I calculated the mean nearest-neighbour distance and lattice parameter b of 12 crystals of space group Pm with revTPSS in VASP. The results are in the table. Unlike the other columns, the mean atomic mass follows directly from the formula.

| crystal | mean nearest-neighbour distance (Å) | mean atomic mass (u) | b (Å) |
|---|---|---|---|
| Mg3CdO4 | 1.9996 | 31 | 3.3421 |
| Fe2CoNiB4 | 1.9480 | 34 | 2.9682 |
| TiV2WO8 | 1.9233 | 38 | 2.9024 |
| Fe3NiP4 | 2.2019 | 44 | 3.2043 |
| Ni3RuSi2Ge2 | 2.3337 | 60 | 3.0770 |
| TiTa2WO8 | 1.9982 | 60 | 2.8850 |
| TiIr2WO8 | 1.9542 | 62 | 3.0548 |
| AlIn3SbAsP2 | 2.5412 | 79 | 4.2337 |
| Ge8Sn3C | 2.3658 | 79 | 3.9976 |
| Ge8Pb3C | 2.4041 | 101 | 4.0379 |
| PdIrGe | 2.4674 | 124 | 3.7169 |
| PdPtGe | 2.5142 | 125 | 3.5245 |

In most cases, the crystal with the larger mean nearest-neighbour distance also has the larger lattice parameter b. Not every pair follows the tendency. Ni3RuSi2Ge2 has a larger mean nearest-neighbour distance than Mg3CdO4 (2.3337 Å against 1.9996 Å), yet its lattice parameter b of 3.0770 Å is smaller than the 3.3421 Å of Mg3CdO4.